The following 11 crystals of space group P6_3mc that contain selenium were calculated with vdW-DF-cx in SIESTA 5.4.2, and the table reports their lattice parameter a and band gap.

```
crystal  a (Å)  band gap (eV)
BiSeCl   4.123          1.242
SnTeSe   4.036          0.000
GaInSe2  3.914          0.344
SnSeS    3.796          0.373
ZrTeSe   3.788          0.000
ZrSeS    3.700          0.528
NbTeSe   3.562          0.000
TiSeS    3.454          0.000
MoTeSe   3.426          0.628
WTeSe    3.424          0.745
WSeS     3.234          0.904
```

Among the crystals listed, BiSeCl has the largest lattice parameter a, at 4.123 Å, while WSeS has the smallest, at 3.234 Å. No clear relation between the lattice parameter a and the band gap is apparent in this table. With lattice parameters a of 3.454 Å and 3.426 Å, TiSeS and MoTeSe are nearly alike in this respect, but their band gaps, 0.000 eV and 0.628 eV, are clearly apart.